### Calculated density of states near the Fermi level and Fermi velocity for crystals that contain nitrogen

Using FLEUR with LDA, we calculated the density of states near the Fermi level and Fermi velocity for 9 crystals that contain nitrogen. The table shows what came out. The crystal structures had been relaxed with rev-vdW-DF2 before these calculations.

```
crystal           DOS within 0.2 eV of the Fermi level (states/eV per atom)  mean Fermi velocity (×10⁵ m/s)
FeBPN (P-6m2)                                                         0.631                           2.934
RuBPN (P-6m2)                                                         0.551                           3.032
CoN2 (CdI2 type)                                                      0.857                           3.161
FeBN2 (P-6m2)                                                         0.416                           3.255
SnPbNF (Pmm2)                                                         0.212                           4.226
BSbN2 (R3m)                                                           0.241                           4.777
BN (WC type)                                                          0.217                           8.648
B2SbN (P-3m1)                                                         0.296                           9.375
B2PN (P-3m1)                                                          0.287                           9.633
```

- CoN2 has the highest density of states near the Fermi level here, 0.857 states/eV per atom, while SnPbNF has the lowest density of states near the Fermi level, 0.212 states/eV per atom.
- As a rule of thumb for this table, the density of states near the Fermi level is lower in crystals whose Fermi velocity is higher.
- The tendency does not hold everywhere. Compare B2SbN and SnPbNF: the Fermi velocity is 9.375 ×10⁵ m/s for B2SbN and 4.226 ×10⁵ m/s for SnPbNF, while the density of states near the Fermi level is 0.296 states/eV per atom for B2SbN and 0.212 states/eV per atom for SnPbNF, so the density of states near the Fermi level of B2SbN is higher.